Below you will find 15 crystals that contain europium. Their maximum atomic spin moment and volume per atom were calculated with PBE+U, and VASP was the program used. Only the mean atomic mass is not calculated here. It is simply derived from the formula of each crystal.

\begin{tabular}{lrrrr}
\hline
crystal & structure & max. spin moment of an atom (μB) & mean atomic mass (u) & volume per atom (Å³) \\
\hline
CaEuHg & Pnma & 6.80 & 130.88 & 34.4 \\
CaEuGe & Pnma & 6.76 & 88.22 & 30.3 \\
Eu2Zn5In & Cmcm & 6.76 & 93.20 & 22.7 \\
Ba2Eu2As2O & Cmce & 6.75 & 106.35 & 30.9 \\
EuFe6Sn6 & Cmcm & 6.75 & 92.25 & 17.9 \\
EuCdPd & Pnma & 6.74 & 123.60 & 24.8 \\
Eu5Sn2As6 & Pbam & 6.73 & 111.29 & 28.9 \\
Eu2GaInO5 & Ima2 & 6.73 & 63.16 & 15.1 \\
Eu3Ir4Ge4 & I-43m & 6.73 & 137.75 & 21.1 \\
EuHgCl4 & I4\_1/a & 6.73 & 82.39 & 28.6 \\
Eu2TiNi3 & P-3 & 6.73 & 87.98 & 20.6 \\
LiEuPdSi2 & P4/nmm & 6.69 & 64.30 & 19.4 \\
Eu2Ni15Mo2 & R-3m & 6.68 & 72.43 & 13.4 \\
Eu3Co4Si4 & Immm & 6.67 & 73.09 & 17.9 \\
EuYNi2B8 & I4/mmm & 6.62 & 37.06 & 10.4 \\
\hline
\end{tabular}

As a general pattern, the maximum atomic spin moment tends to be larger where the volume per atom is larger. Some crystals may not follow it. Looking closely, Eu5Sn2As6 and EuFe6Sn6 do not fit the pattern. The volume per atom is 28.9 Å³ for Eu5Sn2As6 and 17.9 Å³ for EuFe6Sn6, while the maximum atomic spin moment is 6.73 μB for Eu5Sn2As6 and 6.75 μB for EuFe6Sn6, so the maximum atomic spin moment of Eu5Sn2As6 is smaller. Splitting the table into two groups helps. Those that contain nickel, 3 crystals in all, average 6.68 μB in maximum atomic spin moment, compared with 6.74 μB for the rest. Looking down the column, CaEuHg has the largest maximum atomic spin moment in the table (6.80 μB), while EuYNi2B8 has the smallest (6.62 μB).

Keep in mind that these calculations say nothing about whether every crystal here can actually be made. Some are known only on paper.